# Net spin moments per atom for a set of crystals of two elements

Elk calculations at the PBEsol level gave the net spin moments per atom of 10 crystals of two elements shown in the table. The geometries were taken from earlier relaxations with PBE. The mean atomic mass depends only on the formula and is therefore not a calculated result.

```
crystal               net moment per atom (μB)  mean atomic mass (u)
MnZn (CsCl type)                         0.000                 60.16
MnTe (NiAs type)                         0.000                 91.27
CeB6 (Pm-3m)                             0.105                 29.28
Co2Si (antifluorite)                     0.184                 48.65
TiS (zinc blende)                        0.312                 39.96
CeY (R-3m)                               0.377                114.51
TmSb (NiAs type)                         0.741                145.34
HoB2 (P6/mmm)                            1.251                 62.18
TbBi (rock salt)                         2.936                183.95
GdBi (rock salt)                         3.489                183.12
```

The mean atomic mass and the net spin moment per atom tend to increase together: crystals with a higher mean atomic mass mostly have a larger net spin moment per atom. One exception is MnTe. Its mean atomic mass is higher than that of TiS (91.27 u against 39.96 u), but its net spin moment per atom, 0.000 μB, is smaller than that of TiS, 0.312 μB.